Below are maximum gap near the Fermi level and maximum atomic spin moment for 14 point defects in crystals that contain zirconium. All values come from PBEsol calculations run in VASP. Before these calculations, the structures were relaxed with PBE.

| crystal | crystal structure | defect | max. gap near the Fermi level (eV) | max. spin moment of an atom (μB) |
|---|---|---|---|---|
| ZrHfTi2O8 | Pmm2 | P-doped, cell of 24 atoms | 0.68 | 0.335 |
| Ba2ZrSnO6 | P4/mmm | F interstitial, cell of 31 atoms | 1.16 | 0.442 |
| Zr2HfSiO8 | Cmmm | Nb-doped, cell of 48 atoms | 1.57 | 0.751 |
| ZrHfGe2O8 | I-4 | Sb-doped, cell of 24 atoms | 1.89 | 0.219 |
| ZrHf2TiO8 | Pm | Hf vacancy (site 1 of 2), cell of 23 atoms | 2.10 | 0.648 |
| CaZrNb2O8 | C2 | Nb vacancy (site 1 of 2), cell of 23 atoms | 2.11 | 0.852 |
| Zr4HfO10 | I4/m | Nb-doped, cell of 60 atoms | 2.47 | 0.835 |
| BaZrO3 | I4/mcm | La-doped, cell of 30 atoms | 3.09 | 0.165 |
| Zr2SiGeO8 | I-4 | Ta-doped, cell of 24 atoms | 3.21 | 0.665 |
| Zr3HfO8 | I-42m | Nb-doped, cell of 24 atoms | 3.24 | 0.731 |
| ZrO2 | I4_1/amd | Zr vacancy, cell of 29 atoms | 3.28 | 0.529 |
| ZrSiO4 | I4_1/a | Zr vacancy, cell of 23 atoms | 3.61 | 0.475 |
| ZrHfSi2O8 | I-4m2 | Si vacancy (site 2 of 2), cell of 35 atoms | 3.67 | 0.694 |
| ZrHfO4 | P-4m2 | 6.25% F | 4.02 | 0.281 |

The table shows no clear relation between maximum gap near the Fermi level and maximum atomic spin moment.